We calculate the density and volume per atom of 13 crystals of space group P6/mmm with PBE in VASP, and the following table reports the results. We derive the mean atomic mass from the formula alone, not from the calculations.

| crystal | density (g/cm³) | volume per atom (Å³) | mean atomic mass (u) |
|---|---|---|---|
| LiZn3B | 5.07 | 14.0 | 43 |
| SrLaCu10 | 7.36 | 16.2 | 72 |
| NaIn2 | 5.14 | 27.2 | 84 |
| NaSb3O9 | 4.60 | 14.8 | 41 |
| YZrCo6B4 | 7.53 | 10.6 | 48 |
| SrScCu10 | 6.99 | 15.2 | 64 |
| KAu5 | 12.83 | 22.1 | 171 |
| ScFe6Sn6 | 8.16 | 17.1 | 84 |
| TaCo6Ge6 | 9.52 | 13.0 | 75 |
| ZrAg3B2 | 8.23 | 14.7 | 73 |
| FeSn | 8.04 | 18.0 | 87 |
| SrAg5 | 7.77 | 22.3 | 104 |
| Mg2CrB6 | 3.42 | 8.9 | 18 |

Crystals with a higher mean atomic mass mostly have a larger volume per atom as well. Compare TaCo6Ge6 with NaSb3O9. The mean atomic mass of TaCo6Ge6 is higher (75 u against 41 u), while its volume per atom is smaller (13.0 Å³ against 14.8 Å³).

The volume per atom spans a range from 8.9 Å³ for Mg2CrB6 to 27.2 Å³ for NaIn2. For the 4 crystals that contain boron, the volume per atom averages 12.1 Å³. The remaining crystals average 18.4 Å³.